Crystals that contain cobalt: maximum zone-centre phonon frequency without LO shift and net spin moment per atom

The table lists the maximum zone-centre phonon frequency without LO shift and net spin moment per atom of 11 crystals that contain cobalt, calculated with PBE in VASP 6.6.1.

| crystal | max. phonon at Γ, no LO shift (cm⁻¹) | net moment per atom (μB) |
|---|---|---|
| CoSe (NiAs type) | 229 | 0.000 |
| NbAlCoNi (P4mm) | 327 | 0.022 |
| AlCoCuPt (P4mm) | 306 | 0.266 |
| CoSO4 (Cmcm) | 1111 | 0.500 |
| CoNiRu2 (P4/mmm) | 233 | 0.524 |
| CoNiCu (I4mm) | 261 | 0.739 |
| Co2AgIr (P4/mmm) | 228 | 1.186 |
| MnCoNiPb (F-43m) | 196 | 1.317 |
| FeCo2Ni (Cmmm) | 283 | 1.623 |
| MnFe2Co (P4mm) | 291 | 1.996 |
| MnFeCo2 (P4/mmm) | 294 | 2.244 |

No clear link between net spin moment per atom and maximum zone-centre phonon frequency without LO shift appears here. The maximum zone-centre phonon frequency without LO shift is highest for CoSO4 and lowest for MnCoNiPb, at 1111 cm⁻¹ and 196 cm⁻¹.